We calculated the volume per atom, density and formation energy of 17 crystals of space group P-6m2. The method was SevenNet-0, and the program was SevenNet 0.13.0. The results are in the table. We did not calculate the mean atomic mass. We read it off the chemical formula.

```
crystal       volume per atom (Å³)  density (g/cm³)  mean atomic mass (u)  formation energy (eV/atom)
Na2GaBC2                     12.81             3.25                 25.09                       0.502
KSrCO3F                      16.68             2.93                 29.39                      −2.468
NiCu2S3                      16.70             4.67                 46.99                      −0.193
Li2TaNbP2Cl2                 16.22             5.38                 52.57                      −0.824
YAlNi4                       14.23             6.82                 58.44                      −0.484
YFeNi4                       13.88             7.57                 63.25                      −0.268
TiCu2Mo                      14.11             7.97                 67.73                       0.105
Ti2Ta3N5                     10.61            11.09                 70.86                      −1.250
Li2TaNbP2I2                  19.79             6.33                 75.44                      −0.561
WMoC2                        10.51            12.00                 75.95                      −0.092
TaCo6Mo                      11.78            11.11                 78.81                      −0.178
LiIn3Co6Sb3                  16.05             8.52                 82.33                      −0.085
Cu2TeSe                      18.72             7.40                 83.42                      −0.037
GaCo4Bi                      13.72            10.37                 85.74                       0.227
Co4GePb                      13.37            10.67                 85.93                       0.249
TaInS2                       21.59             6.92                 89.97                      −0.890
CoRu5                        13.41            11.65                 94.05                       0.089
```

The largest volume per atom belonged to TaInS2. It came to 21.59 Å³. The smallest belonged to WMoC2, at 10.51 Å³. Volume per atom and density tended to move in opposite directions. A larger volume per atom usually came with a lower density. Compare LiIn3Co6Sb3 with Na2GaBC2. The volume per atom of LiIn3Co6Sb3 was 16.05 Å³, that of Na2GaBC2 was 12.81 Å³. The density came to 8.52 g/cm³ and 3.25 g/cm³. So the density of LiIn3Co6Sb3 was higher, against the tendency. Why was LiIn3Co6Sb3 denser than Na2GaBC2 despite its larger volume per atom? Its atoms were heavier on average, 82.33 u against 25.09 u. Density is mean atomic mass divided by volume per atom, so the mass settled it. The 3 crystals that contain molybdenum had a mean volume per atom of 12.13 Å³. The others averaged 15.56 Å³.